Using UPET 0.3.1 and PET-MAD-S 1.6, we obtained the mean nearest-neighbour distance and formation energy of 14 crystals that contain platinum, listed in the table that follows. The mean atomic mass in the table is not a calculated quantity. It follows directly from the chemical formula.

| crystal | mean nearest-neighbour distance (Å) | formation energy (eV/atom) | mean atomic mass (u) |
|---|---|---|---|
| PtPb (NiAs type) | 2.8107 | -0.300 | 201.14 |
| PtIr (R-3m) | 2.7440 | 0.084 | 193.65 |
| PtW (P4/mmm) | 2.7092 | -0.198 | 189.46 |
| InPt6P (P4/mmm) | 2.7364 | -0.182 | 164.53 |
| Nb2PtW (Amm2) | 2.7490 | -0.212 | 141.18 |
| YInPt2As (P4/nmm) | 2.7000 | -0.797 | 133.76 |
| PtRu2 (Immm) | 2.6572 | 0.026 | 132.41 |
| ZnPt (NiAs type) | 2.5501 | -0.396 | 130.23 |
| TiPtGe (half-Heusler) | 2.5759 | -0.974 | 105.19 |
| Ti4PdPt3Ge4 (P-43m) | 2.5661 | -0.884 | 97.80 |
| Pt2AsN3 (P2_1) | 1.7228 | 0.366 | 84.52 |
| PtMoS4 (Imma) | 2.4071 | -0.508 | 69.88 |
| Al5Pt (I4/mcm) | 2.5913 | -0.473 | 55.00 |
| Rb2PtF6 (P-3m1) | 2.1734 | -2.415 | 53.33 |

The mean nearest-neighbour distance is largest for PtPb (2.8107 Å) and smallest for Pt2AsN3 (1.7228 Å). As a rule, though not a strict one, the mean atomic mass increases along with the mean nearest-neighbour distance. Compare Al5Pt and ZnPt. Al5Pt has the larger mean nearest-neighbour distance, 2.5913 Å against 2.5501 Å, yet the mean atomic mass of Al5Pt, at 55.00 u, is lower than the 130.23 u of ZnPt.